I computed band gaps for 10 crystals that contain arsenic with PBEsol0, using VASP 6.6.1. The results are in the table. All structures had been relaxed with PBEsol first. I took the mean atomic mass from the formula, not from the calculations.

| crystal | band gap (eV) | mean atomic mass (u) |
|---|---|---|
| Ga3SbAs2 (I-4m2) | 1.4 | 80.1 |
| GaIn2As3 (P3m1) | 0.9 | 87.4 |
| AuAsP2O7 (C2) | 4.4 | 40.5 |
| AlGa3AsP3 (Amm2) | 2.6 | 50.5 |
| Al4SbAs2P (P-42m) | 1.9 | 51.3 |
| In3SbAsP (Imm2) | 1.0 | 95.4 |
| Cs2YAsSe (P-6m2) | 0.9 | 101.7 |
| K3As (P6_3/mmc) | 1.4 | 48.1 |
| In4Sb3As (P-4m2) | 0.8 | 112.4 |
| Na2Mg2SbAs (Pccm) | 2.4 | 48.5 |

AuAsP2O7 has the largest band gap in the table, 4.4 eV. In4Sb3As has the smallest, 0.8 eV. Where the mean atomic mass is higher, the band gap is mostly smaller.

Compare AlGa3AsP3 and K3As. The mean atomic mass of AlGa3AsP3 is higher (50.5 u against 48.1 u), but its band gap, 2.6 eV, is larger than that of K3As, 1.4 eV. I split the table: 3 crystals contain indium, with a mean band gap of 0.9 eV. The rest have a mean of 2.1 eV.